### Crystals of space group Pa-3: band gaps

Below you will find 10 crystals of space group Pa-3, together with their band gaps. These numbers were calculated using the unnamed plane-wave code and HSE06. The crystal structures used here had already been relaxed with PBEsol, which is a different method. The mean atomic mass is fixed by the formula alone, so it does not depend on the calculations.

```
crystal  band gap (eV)  mean atomic mass (u)
AlHO2             7.31                    15
LuHO2             6.56                    52
ScHO2             5.99                    19
InHO2             3.35                    37
GeO2              2.89                    35
TlHO2             0.66                    59
RuO2              0.00                    44
PdSe2             0.00                    88
PdTe2             0.00                   121
WO2               0.00                    72
```

As a rule, crystals with a larger band gap have a lower mean atomic mass, though there are exceptions. Compare LuHO2 with GeO2. Although LuHO2 has the larger band gap of the two (6.56 eV and 2.89 eV), its mean atomic mass of 52 u is higher than the 35 u of GeO2. The mean band gap is 4.77 eV for the 5 crystals that contain hydrogen, and 0.58 eV for those that do not.